Calculated values of change in volume per atom and distance to the site's neighbours are given below for 11 point defects in crystals that contain bromine. All calculations used rVV10 and were run in the unnamed plane-wave code.

\begin{tabular}{lrrrr}
\hline
crystal & crystal structure & defect & change in volume (\%) & mean distance to neighbours (Å) \\
\hline
Ge3I5Br & P3m1 & 16.7\% In & 1.0 & 3.1584 \\
CrCuBr4 & P2/m & S-doped, cell of 24 atoms & -0.9 & 2.2674 \\
Mo2SBr2 & Cmcm & Te-doped, cell of 30 atoms & 0.5 & 2.7978 \\
ScVBr6 & P-31m & Ti-doped, cell of 48 atoms & -0.6 & 2.5577 \\
ThBaBr6 & Pmma & La-doped, cell of 32 atoms & 0.6 & 3.1825 \\
YBr & P-3m1 & 12.5\% La & 1.8 & 3.0873 \\
TiPBr & P3m1 & C-doped, cell of 27 atoms & -2.1 & 1.9730 \\
GeSnI2Br2 & P2/m & Bi-doped, cell of 24 atoms & 0.6 & 3.1928 \\
Ru2Br3Cl3 & Amm2 & 8.33\% S & -0.9 & 2.2267 \\
Pb3I5Br & P3m1 & Se-doped, cell of 36 atoms & -1.5 & 2.9645 \\
MgGe2Br6 & P-3m1 & Ga-doped, cell of 36 atoms & -0.3 & 2.8206 \\
\hline
\end{tabular}

The largest distance to the site's neighbours belongs to Bi-doped GeSnI2Br2 (3.1928 Å) and the smallest to C-doped TiPBr (1.9730 Å). The data suggest that the change in volume per atom is generally larger for crystals with a larger distance to the site's neighbours. Compare Se-doped Pb3I5Br with Ti-doped ScVBr6: distance to the site's neighbours 2.9645 Å against 2.5577 Å, change in volume per atom -1.5 % against -0.6 %. Here the larger distance to the site's neighbours comes with a smaller change in volume per atom, contrary to the tendency. Splitting the table, the 3 crystals that contain iodine give a mean distance to the site's neighbours of 3.1052 Å and the others 2.6141 Å.